For 15 crystals of the CsCl type, the volumes per atom given below were obtained from PBE+D3(BJ) calculations carried out in the unnamed plane-wave code. Unlike the other columns, the mean atomic mass is determined by the formula alone and was not calculated.

| crystal | volume per atom (Å³) | mean atomic mass (u) |
|---|---|---|
| RuSi | 12.3 | 65 |
| PbTe | 30.4 | 167 |
| ZnAu | 15.5 | 131 |
| CsI | 47.6 | 130 |
| TiNi | 13.1 | 53 |
| KI | 38.0 | 83 |
| ZnCu | 12.3 | 64 |
| PN | 9.2 | 22 |
| NaH | 12.0 | 12 |
| AlNi | 11.7 | 43 |
| AlRu | 13.1 | 64 |
| SnO | 14.9 | 67 |
| AlIr | 13.3 | 110 |
| TlCl | 30.1 | 120 |
| CsCl | 35.0 | 84 |

- Volume per atom and mean atomic mass are positively correlated in this set: crystals whose volume per atom is larger mostly have a higher mean atomic mass.
- One exception concerns KI and ZnAu. The volume per atom is larger for KI (38.0 Å³) than for ZnAu (15.5 Å³), whereas the mean atomic mass is lower for KI (83 u) than for ZnAu (131 u).
- The comparison of CsI with PbTe also departs from the trend. Although the volume per atom of CsI is larger (47.6 Å³ compared with 30.4 Å³), its mean atomic mass of 130 u is lower than the 167 u found for PbTe.
- Among these crystals, CsI has the largest volume per atom (47.6 Å³) and PN the smallest volume per atom (9.2 Å³).